# Volume per atom and density for a set of crystals that contain manganese

The table lists the volume per atom and density of 11 crystals that contain manganese, calculated with MACE-MPA-0 in MACE 0.3.16.

```
crystal,volume per atom (Å³),density (g/cm³)
MnCuP (P-62m),12.6,6.584
MnS (wurtzite),23.0,3.137
Mn3GaFe3Si (R3m),11.7,7.618
MnS (R-3m),16.8,4.312
MnSnN2 (C2/m),12.0,6.969
MnP2O6 (P-31m),9.6,4.088
EuMnO2 (R-3m),14.1,7.038
MnZn4Se5 (R3m),24.2,4.880
MnPt6Si (P4/mmm),15.0,17.302
Mn2FeNi12Pt (Pmmm),11.6,9.559
LiMg6MnO8 (P4/mmm),9.7,3.594
```

In this table, the density and the volume per atom show no clear relation to each other. The density of a crystal follows from two numbers: the mean atomic mass and the volume per atom. Dividing the first, in u, by the second, in Å³, and multiplying by 1.6605 gives g/cm³. Of the crystals in the table, MnZn4Se5 has the largest volume per atom at 24.2 Å³, and MnP2O6 has the smallest, at 9.6 Å³.